Crystals of space group Cm compared by density of states near the Fermi level, density and mean nearest-neighbour distance

We calculated the density of states near the Fermi level, density and mean nearest-neighbour distance for 9 crystals of space group Cm, using r2SCAN in the unnamed code, and collected the results in the table that follows.

| crystal | DOS within 0.2 eV of the Fermi level (states/eV per atom) | density (g/cm³) | mean nearest-neighbour distance (Å) |
|---|---|---|---|
| W3Mo2N5 | 0.50 | 13.3 | 2.14 |
| Ni3Sn3Bi | 0.42 | 9.5 | 2.61 |
| NbVRu2N4 | 0.48 | 8.4 | 2.05 |
| AlInAuAs3 | 0.44 | 6.2 | 2.50 |
| CdCu2PbTeS3 | 0.25 | 5.8 | 2.41 |
| CdAg2PbTeS3 | 0.12 | 5.8 | 2.57 |
| Al5NiCu4 | 0.23 | 5.5 | 2.43 |
| Ga3SbAsPN2 | 0.11 | 5.5 | 2.11 |
| SnC7 | 0.21 | 4.0 | 1.53 |

W3Mo2N5 comes out with the highest density of states near the Fermi level in the table, 0.50 states/eV per atom, while Ga3SbAsPN2 has the lowest, 0.11 states/eV per atom. Looking across the table, a higher density tends to come with a higher density of states near the Fermi level. The tendency does not hold for every pair. CdAg2PbTeS3 has the higher density (5.8 g/cm³ against 5.5 g/cm³ for Al5NiCu4), yet its density of states near the Fermi level of 0.12 states/eV per atom is lower than that of Al5NiCu4, at 0.23 states/eV per atom.

These calculations don't tell us whether all of these crystals can actually be made, and some of them exist only on paper.